We calculated the mean nearest-neighbour distance, band gap, maximum atomic spin moment and density of 7 crystals of space group Imma that contain oxygen. The method was PBE, and the runs were done in VASP.

\begin{tabular}{lrrrr}
\hline
crystal & mean nearest-neighbour distance (Å) & band gap (eV) & max. spin moment of an atom (μB) & density (g/cm³) \\
\hline
GaInCuO4 & 2.040 & 0.000 & 0.595 & 6.160 \\
RuPbO3 & 2.120 & 0.000 & 1.126 & 9.358 \\
LiMnFeO4 & 1.919 & 0.000 & 2.711 & 4.326 \\
VCrO4 & 1.774 & 0.576 & 2.725 & 4.077 \\
MnFeCuO4 & 1.944 & 0.000 & 2.788 & 5.497 \\
MnFeAgO4 & 1.990 & 0.000 & 3.594 & 5.750 \\
LiNbFeO4 & 2.022 & 0.000 & 3.616 & 4.523 \\
\hline
\end{tabular}

In the table, RuPbO3 has the highest density. That value is 9.358 g/cm³. At the other end sits VCrO4, with 4.077 g/cm³. Put the mean nearest-neighbour distance next to the density. Where the mean nearest-neighbour distance is larger, the density is mostly higher as well. LiNbFeO4 and MnFeCuO4 break the pattern. The mean nearest-neighbour distance of LiNbFeO4 is larger: 2.022 Å against 1.944 Å. But its density is lower: 4.523 g/cm³ against 5.497 g/cm³. Take the 4 crystals that contain iron as one group. Their density averages 5.024 g/cm³. Everything else averages 6.532 g/cm³.